### Crystals of space group Pmmm that contain tellurium compared by lattice parameters a

We calculated the lattice parameters a of 7 crystals of space group Pmmm that contain tellurium with r2SCAN, using VASP, and collect the values below. Mean atomic masses are taken from the formulas and do not depend on the calculations.

| crystal | a (Å) | mean atomic mass (u) |
|---|---|---|
| Pb4Te2SeS | 4.47 | 149.4 |
| Sn2Pb2Te3Se | 4.50 | 139.2 |
| Pb4TeSeS2 | 4.37 | 137.4 |
| W2SiGeTe8 | 4.15 | 124.1 |
| SiGeSn2Te8 | 4.23 | 113.2 |
| Sn4TeSeS2 | 4.25 | 93.2 |
| Ge4TeSeS2 | 3.97 | 70.2 |

- Crystals with a higher mean atomic mass mostly have a larger lattice parameter a as well.
- W2SiGeTe8 and Sn4TeSeS2 go against this tendency. W2SiGeTe8 has the higher mean atomic mass (124.1 u against 93.2 u), yet its lattice parameter a, 4.15 Å, is smaller than that of Sn4TeSeS2, 4.25 Å.
- The series Ge4TeSeS2 3.97 Å, Sn4TeSeS2 4.25 Å, Pb4TeSeS2 4.37 Å replaces one element by the next heavier one in its group. The lattice parameter a grows each time.